### Calculated lattice parameter a, formation energy and density for crystals of space group R3m that contain antimony

Here are lattice parameter a, formation energy and density for 7 crystals of space group R3m that contain antimony. None of these are measured. They were calculated with rVV10 in VASP 6.6.1.

| crystal | a (Å) | formation energy (eV/atom) | density (g/cm³) |
|---|---|---|---|
| SnBiSbTe4 | 4.484 | -0.2130 | 6.51 |
| SiPbSb2 | 4.238 | 0.2668 | 5.47 |
| SnBiSbSe4 | 4.223 | -0.3661 | 6.25 |
| GeBiSbSe4 | 4.137 | -0.2886 | 6.11 |
| SnBiSbS4 | 4.067 | -0.4662 | 5.29 |
| InBi2SbS6 | 4.006 | -0.4866 | 5.53 |
| ScSbSe3 | 4.004 | -0.9445 | 5.07 |

The lattice parameter a ranges from 4.004 Å for ScSbSe3 to 4.484 Å for SnBiSbTe4. As a rule, a higher formation energy comes with a larger lattice parameter a. The rule is not strict. Compare SiPbSb2 with SnBiSbTe4. SiPbSb2 has the higher formation energy: 0.2668 eV/atom against -0.2130 eV/atom. Its lattice parameter a is smaller, though: 4.238 Å against 4.484 Å. For the 3 crystals that contain tin, the mean lattice parameter a comes to 4.258 Å. For all other crystals, it comes to 4.096 Å. Consider SnBiSbS4 4.067 Å, SnBiSbSe4 4.223 Å, SnBiSbTe4 4.484 Å. Here the lattice parameter a increases with each step down the group.